# Calculated minimum direct gaps of crystals that contain germanium

For 14 crystals that contain germanium, we calculated the minimum direct gaps with LDA, using GPAW with local orbitals. The results are collected in the table below. The geometries used throughout were relaxed beforehand with rev-vdW-DF2, a different method from the one used for the properties. The mean atomic mass needs no calculation beyond the formula of each crystal.

```
crystal       structure  minimum direct gap (eV)  mean atomic mass (u)
GeF2         P2_12_12_1                     4.25                 36.88
In2Ge2O5          P-3m1                     0.36                 50.54
ScGe2SbS5          P3m1                     0.81                 52.48
GaGe2SbS5          P3m1                     0.51                 55.23
GeSnO2           P4/nmm                     0.70                 55.83
AlGe2BiS5          P3m1                     0.71                 60.17
Ge3SnAsS2Cl          Pm                     0.60                 63.89
GeSe               Cmcm                     0.74                 75.80
ScGe2SbSe5         P3m1                     0.65                 78.54
GeBi2Sb2S7        P-3m1                     0.37                 79.88
Ge3SnSe4         P2_1/m                     0.63                 81.56
GeSnSe2          P2_1/m                     0.72                 87.32
Sc2Ge2Te5         P-3m1                     0.81                 97.02
Ge2BiSbTe5         P3m1                     0.43                123.78
```

The minimum direct gap is largest for GeF2 (4.25 eV) and smallest for In2Ge2O5 (0.36 eV). Knowing the mean atomic mass of a crystal in this set says little about its minimum direct gap.